For 13 single layers, I calculated the energy above the bulk and density of states near the Fermi level with r2SCAN+rVV10 as implemented in VASP. The results are collected in the following table.

```
crystal     energy above the bulk (J/m²)  DOS within 0.2 eV of the Fermi level (states/eV per atom)
TaMoS4                             0.385                                                        0.4
CuSn3O4                            0.394                                                        0.1
FeCoPI                             0.591                                                        0.6
CoH2O2                             0.692                                                        1.0
Si4Ge2SnC3                         0.345                                                        0.2
MnGeTe3                            0.333                                                        0.5
HfTaTe4                            0.351                                                        0.5
ReWTeS3                            0.375                                                        0.4
FeBr2                              0.223                                                        0.8
TaS2                               0.370                                                        0.5
Si2Te                              0.323                                                        0.1
ReTeS                              0.476                                                        0.9
YCl                                0.218                                                        1.7
```

The densities of states near the Fermi level show no clear dependence on the energies above the bulk in this table.